Crystals that contain gallium: volume per atom, elastic constant C12 and Debye temperature

This table gives the volume per atom, elastic constant C12 and Debye temperature of 15 crystals that contain gallium as calculated with PBEsol in the unnamed code.

```
crystal        structure  volume per atom (Å³)  C12 (GPa)  elastic Debye temperature (K)
Al4GaAs5             I-4                  22.8      44.60                         368.92
GaInO3          P6_3/mmc                  11.5     153.29                         498.51
Ga3InSb2As2         P3m1                  27.0      38.71                         260.08
AlGaSe3              R-3                  20.8      62.80                         271.64
NbGaCo2           P4/mmm                  12.5     156.07                         448.22
AlGa5N6             P3m1                  11.2     129.74                         647.61
GaInBiAs             R3m                  30.1      34.48                         197.17
Ga2SbP             I-42d                  23.9      46.13                         325.07
GaN          zinc blende                  11.4     147.11                         612.12
GaAlSb2            I-42d                  28.9      38.84                         267.77
Al2Ga2Sb3As          R3m                  27.2      34.67                         284.00
Ga2InBi2P           P3m1                  29.5      32.93                         180.67
Ba3Ga2O6          I4/mmm                  15.2     115.87                         368.20
Ga4PN3             P-43m                  13.3     111.90                         534.30
Ga7Sb3As4            R3m                  25.2      37.96                         285.08
```

No crystal here exceeds NbGaCo2 in elastic constant C12, which reaches 156.07 GPa, and none falls below Ga2InBi2P, which comes to 32.93 GPa. In most pairs of crystals, the one with the higher elastic constant C12 has the smaller volume per atom. Compare NbGaCo2 with AlGa5N6: although NbGaCo2 has the higher elastic constant C12, 156.07 GPa as opposed to 129.74 GPa, its volume per atom (12.5 Å³) is larger than that of AlGa5N6 (11.2 Å³). For the 3 crystals that contain nitrogen, the elastic constant C12 averages 129.58 GPa. The others average 66.36 GPa.